# Work function, density of states near the Fermi level and surface energy of films that contain nitrogen

The entries in the table are the work function, density of states near the Fermi level and surface energy of 6 films that contain nitrogen, computed with PBE in CP2K 2026.2.

| crystal | crystal structure | film | work function (eV) | DOS within 0.2 eV of the Fermi level (states/eV per atom) | surface energy (J/m²) |
|---|---|---|---|---|---|
| TaN(10-10) | P-62m | 6.0 Å | 3.7 | 0.5 | 3.34 |
| HfTi2N3(10-10) | P-3m1 | 5.4 Å | 4.1 | 0.5 | 2.62 |
| LaNiBN(100) | P4/nmm | 5.6 Å | 2.9 | 0.5 | 1.56 |
| Ti5C2N3(010) | Immm | 4.3 Å | 3.2 | 0.4 | 1.51 |
| Hf2TiCN2(010) | Imm2 | 6.8 Å | 2.9 | 0.3 | 1.54 |
| Zr2HfCN2(010) | Imm2 | 9.2 Å | 2.6 | 0.2 | 1.52 |

On the whole, the density of states near the Fermi level is higher where the work function is larger. Ti5C2N3(010) and LaNiBN(100) go against this trend. Ti5C2N3(010) has the larger work function of the two (3.2 eV against 2.9 eV), yet its density of states near the Fermi level, 0.4 states/eV per atom, is lower than that of LaNiBN(100), 0.5 states/eV per atom. Taking the 3 crystals that contain carbon as one group and the rest as another, the mean work function comes to 2.9 eV and 3.6 eV.